# Shear modulus, minimum optical phonon frequency, mean nearest-neighbour distance and bulk modulus across crystals of space group Amm2 that contain oxygen

We ran MACE-MPA-0 calculations in MACE on 10 crystals of space group Amm2 that contain oxygen, and what you see in the table are the resulting shear modulus, minimum optical phonon frequency, mean nearest-neighbour distance and bulk modulus.

```
crystal,shear modulus (GPa),min. optical phonon at Γ (cm⁻¹),mean nearest-neighbour distance (Å),bulk modulus (GPa)
SrCaRu2O6,67.12,104,2.110,150.72
Ti5NbO10,32.71,36,1.950,141.23
Sr2HfTiO6,78.68,70,2.085,134.20
Sr2ScTaO6,68.65,54,2.125,132.91
SrSc4PbO8,65.32,41,2.163,129.33
ScTaPb2O6,52.05,39,2.064,103.77
ScTaGe2O6,30.69,73,1.947,93.35
ScTaSn2O6,30.68,53,2.013,90.97
ZrNbGe2O6,24.97,73,1.957,80.44
Li8SnPbO8,40.61,93,1.986,73.41
```

The shear modulus spans from 24.97 GPa for ZrNbGe2O6 up to 78.68 GPa for Sr2HfTiO6. So mean nearest-neighbour distance and shear modulus tend to rise together, and a larger mean nearest-neighbour distance generally means a higher shear modulus. Against the trend, SrSc4PbO8 has a larger mean nearest-neighbour distance than Sr2HfTiO6, 2.163 Å against 2.085 Å, and a shear modulus that is lower, 65.32 GPa against 78.68 GPa.